**Films that contain copper: density of states near the Fermi level and work function**

For 7 films that contain copper, the density of states near the Fermi level and work function were calculated with PBE+D3(BJ) using GPAW, and the results are collected in the table below. Note on method: the structures were relaxed with PBEsol ahead of, and independently of, the calculations reported here.

```
crystal          crystal structure                     film  DOS within 0.2 eV of the Fermi level (states/eV per atom)  work function (eV)
Cu2Au(001)                       –  11 Å, Au at the surface                                                       0.30                 5.0
CuO(101)                  P4_2/mmc                    7.6 Å                                                       0.68                 4.9
Cu2AuSn(001)                  Cmcm                    8.8 Å                                                       0.29                 4.4
CuAg2Sb(100)                Pmn2_1                    9.2 Å                                                       0.19                 4.3
Al2Cu(110)                    Pmmm                    8.7 Å                                                       0.41                 4.2
Cu3AuSn4(10-10)              P-3m1                    7.2 Å                                                       0.53                 4.1
CuBi(10-10)              NiAs type                   15.0 Å                                                       0.32                 4.0
```

At 5.0 eV, the work function of Cu2Au(001) exceeds that of every other entry, and at 4.0 eV, the work function of CuBi(10-10) is below all the rest. The density of states near the Fermi level and the work function do not appear to be related in any consistent way here.